For 6 crystals of the CdI2 type I ran rev-vdW-DF2 calculations in VASP. The table shows the resulting c-axis lattice thermal conductivity at 300 K, density and band gap.

```
crystal,c-axis lattice thermal conductivity at 300 K (W/(m K)),density (g/cm³),band gap (eV)
NiO2,2.86,5.10,0.72
SnSe2,1.19,5.83,0.30
ZrS2,3.80,3.84,0.74
HfSe2,2.10,7.50,0.34
HfS2,3.27,6.12,0.91
PtO2,4.62,10.75,1.23
```

I see a tendency for a larger band gap to come with a higher c-axis lattice thermal conductivity at 300 K, with a few entries that don't follow it. I'd point to HfS2 and ZrS2 as one exception. The band gap is 0.91 eV for HfS2 and 0.74 eV for ZrS2, while the c-axis lattice thermal conductivity at 300 K is 3.27 W/(m K) for HfS2 and 3.80 W/(m K) for ZrS2, so the c-axis lattice thermal conductivity at 300 K of HfS2 is lower despite its larger band gap. PtO2 has the highest c-axis lattice thermal conductivity at 300 K in the table at 4.62 W/(m K), and SnSe2 has the lowest c-axis lattice thermal conductivity at 300 K at 1.19 W/(m K).